# Elastic constant C44 and longitudinal speed of sound of crystals that contain mercury

The table below lists elastic constant C44 and longitudinal speed of sound for 7 crystals that contain mercury, all calculated with PBEsol in GPAW 26.7.0.

```
crystal     structure  C44 (GPa)  longitudinal speed of sound (km/s)
Zn2Hg2SeS3       P3m1      18.31                                3.81
Mg2HgTe2Se       P3m1      10.57                                3.35
Hg2SeS           P3m1      12.19                                3.08
HgPb2TeS2        P3m1      13.09                                2.26
Rb4HgP2          R-3m       5.28                                2.67
MgHgTeSe          R3m      11.23                                3.20
Hg2SeS          P-4m2      20.91                                3.09
```

There's no obvious connection between longitudinal speed of sound and elastic constant C44 in these numbers. With longitudinal speed of sound values of 3.08 km/s and 3.09 km/s, Hg2SeS (P3m1) and Hg2SeS (P-4m2) are nearly matched, whereas their elastic constant C44 comes out at 12.19 GPa and 20.91 GPa.